The elastic constant C11, maximum atomic spin moment, Young's modulus and elastic constant C13 shown here for 6 crystals that contain oxygen come from PBEsol calculations run in the unnamed plane-wave code.

| crystal | structure | C11 (GPa) | max. spin moment of an atom (μB) | Young's modulus (GPa) | C13 (GPa) |
|---|---|---|---|---|---|
| KLaMoO4 | P4/nmm | 203.77 | 0.414 | 114 | 57.76 |
| Mg4VO5 | I4/m | 325.82 | 2.276 | 287 | 84.13 |
| La2TiInO6 | R-3 | 264.91 | 0.573 | 135 | 97.36 |
| Sc2FeCoO6 | R3 | 328.68 | 3.648 | 210 | 143.33 |
| CdCoO2 | R-3m | 200.01 | 2.490 | 100 | 156.77 |
| ZnCuO2 | P-4m2 | 198.13 | 0.460 | 81 | 140.06 |

Crystals with a higher elastic constant C13 mostly have a larger maximum atomic spin moment as well. Compared with Mg4VO5, ZnCuO2 has the higher elastic constant C13 (140.06 GPa against 84.13 GPa), yet its maximum atomic spin moment, at 0.460 μB against 2.276 μB, is smaller. The largest maximum atomic spin moment in the table belongs to Sc2FeCoO6 (3.648 μB), the smallest to KLaMoO4 (0.414 μB).

As with all such calculations, the results say nothing about whether every crystal here can be made, and some are only on paper.